### Calculated density and lattice parameter a of crystals with the cubic perovskite structure that contain fluorine

For each of 9 crystals with the cubic perovskite structure that contain fluorine, the density and lattice parameter a given in the table were obtained from PET-MAD-S 1.6 calculations carried out with UPET.

| crystal | density (g/cm³) | a (Å) |
|---|---|---|
| CaLiF3 | 3.4 | 3.70 |
| KCdF3 | 4.1 | 4.38 |
| CsCaF3 | 4.1 | 4.52 |
| CsSrF3 | 4.3 | 4.76 |
| CsMgF3 | 4.8 | 4.19 |
| CsSnF3 | 4.9 | 4.73 |
| RbNbF3 | 4.9 | 4.31 |
| RbCdF3 | 4.9 | 4.41 |
| LiPbF3 | 7.8 | 3.87 |

For the crystals listed, density and lattice parameter a appear to be unrelated, at least in any clear way. No steady trend in density is seen when one element is exchanged for the one below it in its group: CsMgF3 4.8 g/cm³, CsCaF3 4.1 g/cm³, CsSrF3 4.3 g/cm³. The highest density in the table belongs to LiPbF3, with 7.8 g/cm³. At the other end of the range lies CaLiF3, with 3.4 g/cm³.